## Calculated surface energy, mean nearest-neighbour distance, minimum direct gap and ionisation energy for films that contain antimony

This covers 14 films that contain antimony. The surface energy, mean nearest-neighbour distance, minimum direct gap and ionisation energy in the table were all obtained from PBE calculations in the unnamed plane-wave code.

| crystal | crystal structure | film | surface energy (J/m²) | mean nearest-neighbour distance (Å) | minimum direct gap (eV) | ionisation energy (eV) |
|---|---|---|---|---|---|---|
| BiSb2I2Br(100) | P2_1 | 8.7 Å | 0.0 | 2.844 | 1.238 | 5.398 |
| CdSb(001) | Pbca | 8.7 Å | 0.2 | 2.833 | 0.746 | 4.459 |
| AlGa2In2Sb5(11-20) | R3m | 9.0 Å | 0.4 | 2.732 | 0.852 | 4.620 |
| GaInSb2(11-20) | R3m | 11.4 Å | 0.4 | 2.727 | 0.460 | 4.521 |
| Al3In2Sb5(11-20) | R3m | 6.8 Å | 0.5 | 2.721 | 0.406 | 4.799 |
| BiSbSe3(100) | Pnma | 5.8 Å | 0.0 | 2.709 | 1.229 | 5.410 |
| Al2Ga2InSb5(11-20) | R3m | 8.9 Å | 0.4 | 2.699 | 0.990 | 4.684 |
| GaSb(110) | zinc blende | 13.2 Å | 0.5 | 2.679 | 0.532 | 4.479 |
| Al2Ga3Sb5(11-20) | R3m | 4.4 Å | 0.4 | 2.641 | 1.363 | 4.939 |
| In2SbP(11-20) | P3m1 | 8.9 Å | 0.3 | 2.629 | 0.976 | 4.936 |
| GaIn2Sb2As(010) | Cm | 6.7 Å | 0.4 | 2.628 | 0.740 | 4.732 |
| Al3In3Sb2AsP3(10-10) | P31m | 12.6 Å | 0.2 | 2.506 | 0.955 | 4.648 |
| Ga3Sb2P(010) | Imm2 | 12.7 Å | 0.4 | 2.488 | 0.343 | 4.506 |
| BaSb2O6(11-20) | P-31m | 8.1 Å | 1.0 | 2.038 | 2.087 | 6.909 |

Crystals with a higher ionisation energy mostly have a larger minimum direct gap as well, though not in every case. It doesn't hold for Al3In2Sb5(11-20) and CdSb(001). With 4.799 eV against 4.459 eV, Al3In2Sb5(11-20) has the higher ionisation energy of the two, yet its minimum direct gap (0.406 eV) is smaller than that of CdSb(001) (0.746 eV). A further case is BiSbSe3(100) versus Al2Ga3Sb5(11-20): with 5.410 eV against 4.939 eV, BiSbSe3(100) has a higher ionisation energy, but with 1.229 eV against 1.363 eV, its minimum direct gap is smaller. The minimum direct gap ranges from 0.343 eV for Ga3Sb2P(010) up to 2.087 eV for BaSb2O6(11-20).